The numbers below are calculated, not measured: band gaps for 6 crystals of space group P2, obtained with LAK in VASP. Before these calculations, the structures had been relaxed with a different method, PBE. Only the mean atomic mass is not a result of the calculations, since it is just the formula weight divided by the number of atoms.

| crystal | mean atomic mass (u) | band gap (eV) |
|---|---|---|
| TiSiCO6 | 20 | 4.2 |
| SiGeSnO6 | 35 | 3.4 |
| Na6BiSbO8 | 37 | 1.6 |
| SiGePbO6 | 45 | 1.9 |
| Zr2TiMoSi8 | 46 | 0.0 |
| NiPt | 127 | 0.0 |

Looking down the columns, crystals with a larger band gap usually show a lower mean atomic mass. For SiGePbO6 and Na6BiSbO8, the band gap is 1.9 eV and 1.6 eV, and the mean atomic mass is 45 u and 37 u. Here the crystal with the larger band gap has the higher mean atomic mass, against the tendency.